# Comparing crystals that contain titanium by minimum direct gaps

In this example, Quantum ESPRESSO 7.5 and vdW-DF-cx were used to calculate the minimum direct gaps for 6 crystals that contain titanium, and the results are collected in the table below. Before these calculations, the crystal structures had been relaxed with PBEsol. The mean atomic mass in the table is not a calculated result. It follows directly from the chemical formula. One caution: a calculation like this cannot show that all of these crystals can be made, and some of them exist only on paper.

| crystal | structure | minimum direct gap (eV) | mean atomic mass (u) |
|---|---|---|---|
| MgTiO3 | R-3c | 2.45 | 24.03 |
| SrCa2Ti3O9 | Amm2 | 2.36 | 30.36 |
| HfTiO4 | Pc | 2.51 | 48.39 |
| MgTiSb2S6 | R3 | 0.83 | 50.81 |
| Ba2TiSnO6 | P4/mmm | 2.12 | 53.72 |
| MgTiBi2S6 | R3 | 0.92 | 68.25 |

Among these crystals, HfTiO4 has the largest minimum direct gap (2.51 eV). The smallest value, 0.83 eV, is found for MgTiSb2S6. One trend stands out: when the mean atomic mass is higher, the minimum direct gap is in most cases smaller. Looking closely, HfTiO4 and MgTiO3 do not fit the pattern. The mean atomic mass is 48.39 u for HfTiO4 and 24.03 u for MgTiO3, while the minimum direct gap is 2.51 eV for HfTiO4 and 2.45 eV for MgTiO3, so the minimum direct gap of HfTiO4 is larger.